This table gathers calculated values of band gaps for 10 crystals that contain selenium. The calculations used LDA (VWN) and were run in FLEUR. Before the calculations, the structures were relaxed using PBEsol. Mean atomic masses are taken from the chemical formulas rather than from the calculations.

| crystal | structure | band gap (eV) | mean atomic mass (u) |
|---|---|---|---|
| Zn3Se2S | P3m1 | 1.2 | 64 |
| MgBeSe2 | R-3m | 0.9 | 48 |
| ZrSeO | P4/nmm | 0.4 | 62 |
| Zn3Hg2SeS4 | Imm2 | 0.3 | 80 |
| Ge3TeSeS | I4mm | 0.3 | 76 |
| Pb2SeS | R-3m | 0.1 | 131 |
| YSe | rock salt | 0.0 | 84 |
| Ba2Ag2SeC | P-6m2 | 0.0 | 97 |
| Sn2TeSe | R-3m | 0.0 | 111 |
| Bi4Se3 | R-3m | 0.0 | 153 |

As a general tendency, the band gap is smaller in crystals whose mean atomic mass is higher. For Pb2SeS and YSe the pattern is reversed: Pb2SeS leads in mean atomic mass (131 u against 84 u), yet its band gap is larger (0.1 eV against 0.0 eV).